For 14 point defects in crystals that contain oxygen, the defect formation energy, maximum shift of a host atom and outward shift of the neighbours were calculated with MACE-MPA-0, using MACE 0.3.16. The results are gathered in the table below.

```
crystal    crystal structure                                               defect  defect formation energy (eV)  max. shift of a host atom (Å)  mean outward shift of neighbours (Å)
MgZnO2                   R3m                         Zn vacancy, cell of 27 atoms                           4.6                           0.25                                  0.23
Hf2SiSnO8               Immm  O vacancy (next to 2 Hf and 1 Sn), cell of 35 atoms                           4.7                           0.50                                 -0.05
Al2SiO5                  P-1    Al-on-Si antisite (site 1 of 2), cell of 32 atoms                           1.4                           0.12                                  0.11
HfTi3O8                 Cmmm            O vacancy (site 3 of 3), cell of 23 atoms                           4.4                           0.39                                  0.33
GaInO3              P6_3/mmc                  Ga-on-In antisite, cell of 30 atoms                          -0.2                           0.13                                 -0.13
Cd2SnO4                 Pbam            O vacancy (4-fold site), cell of 27 atoms                           3.9                           0.19                                  0.11
K2TaNbO6               Fm-3m                          K vacancy, cell of 39 atoms                           3.3                           0.18                                  0.02
SiGeO4              P2_12_12  O vacancy (next to 1 Ge and 2 Si), cell of 23 atoms                           5.8                           0.38                                  0.04
MgAlInO4                 R3m           O vacancy (next to 3 Al), cell of 27 atoms                           6.9                           0.08                                 -0.08
Mg2ZnO3               P2_1/m  O vacancy (next to 5 Mg and 1 Zn), cell of 23 atoms                           6.5                           0.57                                 -0.01
Zn2SnO4               spinel                  Zn-on-Sn antisite, cell of 28 atoms                           2.6                           0.07                                  0.02
TiSiO4                    P2           Ti vacancy (site 2 of 2), cell of 35 atoms                          16.3                           0.88                                 -0.21
MgZnGe2O6                 R3    Zn-on-Ge antisite (site 2 of 2), cell of 40 atoms                           3.6                           0.19                                  0.13
ZnCd5O6                P-3m1    Zn-on-Cd antisite (site 2 of 3), cell of 36 atoms                          -0.3                           0.13                                 -0.13
```

The outward shift of the neighbours ranges from -0.21 Å for the Ti vacancy in TiSiO4 to 0.33 Å for the O vacancy in HfTi3O8. Knowing the outward shift of the neighbours of a crystal here tells us little about its defect formation energy.